Crystals that contain germanium: density and mean nearest-neighbour distance

Below are the density and mean nearest-neighbour distance of 8 crystals that contain germanium. All values come from PBE calculations run in SIESTA 5.4.2.

\begin{tabular}{lrr}
\hline
crystal & density (g/cm³) & mean nearest-neighbour distance (Å) \\
\hline
Cd3Pt3Ge2 (Pmm2) & 11.741 & 2.712 \\
Ni4SiGe (P-6m2) & 8.103 & 2.352 \\
ZnGeN2 (Pna2\_1) & 5.813 & 1.930 \\
Mg2HfGeO6 (Cm) & 5.703 & 1.959 \\
Zn4SiGeO8 (P3m1) & 5.141 & 1.841 \\
MgZnGe2O4 (Cmmm) & 5.139 & 2.214 \\
LaAl2Ge2 (P-3m1) & 4.879 & 2.701 \\
Si2Ge (C2/m) & 3.271 & 2.395 \\
\hline
\end{tabular}

At 11.741 g/cm³, the density of Cd3Pt3Ge2 is the highest in the set, while Si2Ge comes lowest with 3.271 g/cm³. No clear connection between density and mean nearest-neighbour distance appears in these results. With almost equal densities, 5.141 g/cm³ for Zn4SiGeO8 and 5.139 g/cm³ for MgZnGe2O4, the two still differ in mean nearest-neighbour distance: 1.841 Å against 2.214 Å.